Calculated minimum optical phonon frequency, formation energy and density of crystals of two elements

In the table that follows, 9 crystals of two elements are listed together with their minimum optical phonon frequency, formation energy and density. These values were not measured but calculated, with PET-OMat-S in UPET.

```
crystal,structure,min. optical phonon at Γ (cm⁻¹),formation energy (eV/atom),density (g/cm³)
CdSe,wurtzite,37,-0.625,5.315
ZrH2,fluorite,1035,-0.591,5.575
Al3Mo,I4/mmm,181,-0.272,4.834
LiAu5,F-43m,-26,-0.168,14.175
NaTl,Fd-3m,58,-0.123,6.733
NiPd5,P-3m1,45,0.013,11.159
Si2Ge,I-4m2,103,0.018,3.333
Ge3C,R3m,88,0.549,5.414
NiRu7,Im-3m,-252,0.571,11.464
```

- Of all the crystals listed, LiAu5 had the highest density and Si2Ge the lowest.
- Crystals with a higher density tended to have a lower minimum optical phonon frequency.
- An exception was found in ZrH2 and CdSe. Although the density was higher for ZrH2 (5.575 g/cm³) than for CdSe (5.315 g/cm³), the minimum optical phonon frequency of ZrH2 was higher: 1035 cm⁻¹ against 37 cm⁻¹.

Some frequencies in the table carried a minus sign. These denoted imaginary modes, which indicated that the structure could not remain stable in this form.